### Crystals of space group P-62m: density of states near the Fermi level and lattice parameter a

Set: 8 crystals of space group P-62m. Quantities: density of states near the Fermi level and lattice parameter a. Source: optB88-vdW calculations in VASP.

| crystal | DOS within 0.2 eV of the Fermi level (states/eV per atom) | a (Å) |
|---|---|---|
| InPd5 | 0.823 | 4.881 |
| InAg5 | 0.287 | 5.124 |
| Ni2Ge | 0.335 | 6.510 |
| TiGaNi | 0.674 | 6.757 |
| TiReSi | 0.246 | 6.816 |
| HfGaNi | 0.345 | 6.850 |
| ZrGaNi | 0.434 | 6.879 |
| Ti2Ge | 0.656 | 6.961 |

In this set, the lattice parameter a does not follow the density of states near the Fermi level.